# Values of density and volume per atom in crystals that contain cadmium

For 9 crystals that contain cadmium I have put together the density and volume per atom below. None of these numbers are measured. They come from SevenNet-0 calculations run in SevenNet 0.13.0. Unlike the other columns, the mean atomic mass is simply worked out from the formula and is not a computed result.

| crystal | structure | density (g/cm³) | mean atomic mass (u) | volume per atom (Å³) |
|---|---|---|---|---|
| ZrCdCu2 | Heusler | 8.3 | 82.7 | 16.448 |
| CdPdO2 | Pmna | 7.1 | 62.7 | 14.623 |
| Ga2Cd3O6 | R3m | 6.3 | 52.1 | 13.831 |
| CdTiO3 | Pnma | 6.1 | 41.7 | 11.366 |
| Zn3Cd3Te4Se2 | P3m1 | 5.4 | 100.1 | 30.722 |
| Cd4TeSe3 | P3m1 | 5.4 | 101.8 | 31.464 |
| Cd2TeS | P3m1 | 5.1 | 96.1 | 31.114 |
| Cd2Ge2I3N3 | R3 | 5.0 | 79.3 | 26.134 |
| Mg5Cd2O7 | C2/m | 5.0 | 32.7 | 10.900 |

- Cd4TeSe3 has the largest volume per atom in the table, at 31.464 Å³. The smallest volume per atom belongs to Mg5Cd2O7, at 10.900 Å³.
- The volume per atom and the mean atomic mass mostly move together in this table, with a larger volume per atom usually meaning a higher mean atomic mass.
- An example that does not fit is Cd2TeS, whose volume per atom of 31.114 Å³ is larger than the 30.722 Å³ of Zn3Cd3Te4Se2, while its mean atomic mass, at 96.1 u, is lower than the 100.1 u of Zn3Cd3Te4Se2.
- If you separate out the 3 crystals that contain tellurium, their mean volume per atom is 31.100 Å³, compared with 15.550 Å³ for the rest.